This table holds calculated refractive index at 589 nm with excitons and exciton binding energy for 6 crystals of two elements, obtained with HSE06+BSE in VASP. All structures had first been relaxed with HSE06. The mean atomic mass needed no calculation beyond the formula.

| crystal | structure | refractive index at 589 nm, with excitons | binding energy of the lowest direct exciton (eV) | mean atomic mass (u) |
|---|---|---|---|---|
| SiO2 | C2/m | 1.75 | 0.62 | 20 |
| BaO2 | I4/mmm | 1.92 | 0.75 | 56 |
| PbF2 | fluorite | 2.02 | 0.82 | 82 |
| ZnO2 | Pa-3 | 1.90 | 1.06 | 32 |
| SiO2 | P3_221 | 1.60 | 1.22 | 20 |
| SiO2 | P6_322 | 1.48 | 1.45 | 20 |

The refractive index at 589 nm with excitons ranged from 1.48 for SiO2 (P6_322) to 2.02 for PbF2. A higher mean atomic mass tended to go with a higher refractive index at 589 nm with excitons. Taken as a group, the 3 crystals that contain silicon averaged 1.61 in refractive index at 589 nm with excitons, the remaining ones 1.95.